A table of calculated elastic constant C33, estimated Vickers hardness, elastic constant C11 and longitudinal speed of sound for crystals that contain indium

Using UPET and PET-OMat-S, we determined the elastic constant C33, estimated Vickers hardness, elastic constant C11 and longitudinal speed of sound of 9 crystals that contain indium. The table summarizes these results.

| crystal | C33 (GPa) | estimated Vickers hardness (GPa) | C11 (GPa) | longitudinal speed of sound (km/s) |
|---|---|---|---|---|
| AlGaInN3 (P6_3mc) | 323.0 | 13.02 | 269.99 | 6.98 |
| Al3Ga2InP6 (P3m1) | 159.5 | 6.52 | 135.34 | 6.31 |
| Al3GaIn2P6 (P3m1) | 150.1 | 6.01 | 127.16 | 6.01 |
| Ga4In2As3P3 (P3m1) | 133.0 | 5.11 | 104.61 | 4.71 |
| In3AsP2 (P-4m2) | 79.5 | 4.43 | 100.00 | 4.39 |
| In4As2PN (R3m) | 117.7 | 3.99 | 92.32 | 4.16 |
| In4As3P (R3m) | 99.4 | 4.08 | 91.64 | 4.10 |
| Al3In2Sb4P (R3m) | 92.5 | 3.46 | 78.52 | 4.12 |
| AlIn6Sb3As4 (R3m) | 84.8 | 3.32 | 75.94 | 3.74 |

The calculations placed AlGaInN3 at the top of the range in longitudinal speed of sound, with 6.98 km/s, and AlIn6Sb3As4 at the bottom, with 3.74 km/s. The data showed a general tendency for the longitudinal speed of sound to be higher where the elastic constant C11 was higher. The comparison of In4As3P with Al3In2Sb4P ran counter to this: an elastic constant C11 of 91.64 GPa against 78.52 GPa came with a longitudinal speed of sound of 4.10 km/s against 4.12 km/s, so the longitudinal speed of sound of In4As3P was lower. A mean longitudinal speed of sound of 6.00 km/s was found for the 4 crystals that contain gallium, and one of 4.10 km/s for the rest.